Here we have 13 crystals of three elements, and for each one the volume per atom, maximum zone-centre phonon frequency without LO shift and Young's modulus were calculated with PET-OMat-S, using UPET 0.3.1.

```json
[
  {"crystal": "VNi2Si (Pmm2)", "volume per atom (Å³)": 11.597, "max. phonon at Γ, no LO shift (cm⁻¹)": 332.7, "Young's modulus (GPa)": 143.88},
  {"crystal": "TaMnB2 (Amm2)", "volume per atom (Å³)": 10.035, "max. phonon at Γ, no LO shift (cm⁻¹)": 765.5, "Young's modulus (GPa)": 427.12},
  {"crystal": "Mo2AsP (Pmc2_1)", "volume per atom (Å³)": 15.563, "max. phonon at Γ, no LO shift (cm⁻¹)": 373.7, "Young's modulus (GPa)": 213.45},
  {"crystal": "Sc4AlN5 (I4/m)", "volume per atom (Å³)": 11.001, "max. phonon at Γ, no LO shift (cm⁻¹)": 583.2, "Young's modulus (GPa)": 353.46},
  {"crystal": "Ti5Al3N8 (C2/m)", "volume per atom (Å³)": 9.240, "max. phonon at Γ, no LO shift (cm⁻¹)": 675.6, "Young's modulus (GPa)": 407.23},
  {"crystal": "ReMoO6 (P2/m)", "volume per atom (Å³)": 15.180, "max. phonon at Γ, no LO shift (cm⁻¹)": 918.5, "Young's modulus (GPa)": 245.44},
  {"crystal": "Al4CuIr5 (P4/mmm)", "volume per atom (Å³)": 13.617, "max. phonon at Γ, no LO shift (cm⁻¹)": 423.8, "Young's modulus (GPa)": 294.36},
  {"crystal": "Ca2GeSn (Amm2)", "volume per atom (Å³)": 28.057, "max. phonon at Γ, no LO shift (cm⁻¹)": 191.7, "Young's modulus (GPa)": 57.30},
  {"crystal": "Ta3Te5Se (Cm)", "volume per atom (Å³)": 25.597, "max. phonon at Γ, no LO shift (cm⁻¹)": 225.8, "Young's modulus (GPa)": 96.74},
  {"crystal": "BaClF (P4/nmm)", "volume per atom (Å³)": 24.317, "max. phonon at Γ, no LO shift (cm⁻¹)": 269.8, "Young's modulus (GPa)": 47.12},
  {"crystal": "Al5In3Sb8 (Cm)", "volume per atom (Å³)": 32.417, "max. phonon at Γ, no LO shift (cm⁻¹)": 307.3, "Young's modulus (GPa)": 59.71},
  {"crystal": "MgTiO3 (R3c)", "volume per atom (Å³)": 10.522, "max. phonon at Γ, no LO shift (cm⁻¹)": 766.2, "Young's modulus (GPa)": 191.64},
  {"crystal": "Zr2TiN3 (Immm)", "volume per atom (Å³)": 11.373, "max. phonon at Γ, no LO shift (cm⁻¹)": 543.0, "Young's modulus (GPa)": 327.51}
]
```

Looking across the table, a higher Young's modulus tends to come with a smaller volume per atom. An exception is Al4CuIr5: its Young's modulus is higher than that of MgTiO3 (294.36 GPa against 191.64 GPa), yet its volume per atom is larger (13.617 Å³ against 10.522 Å³). Another exception shows up when you put Mo2AsP next to VNi2Si. The Young's modulus of Mo2AsP is higher, 213.45 GPa to 143.88 GPa, while its volume per atom is larger, 15.563 Å³ to 11.597 Å³. If you split the table, the 3 crystals that contain nitrogen come to a mean Young's modulus of 362.73 GPa, and the rest to 177.68 GPa. TaMnB2 comes out with the highest Young's modulus in the table, 427.12 GPa, while BaClF has the lowest, 47.12 GPa.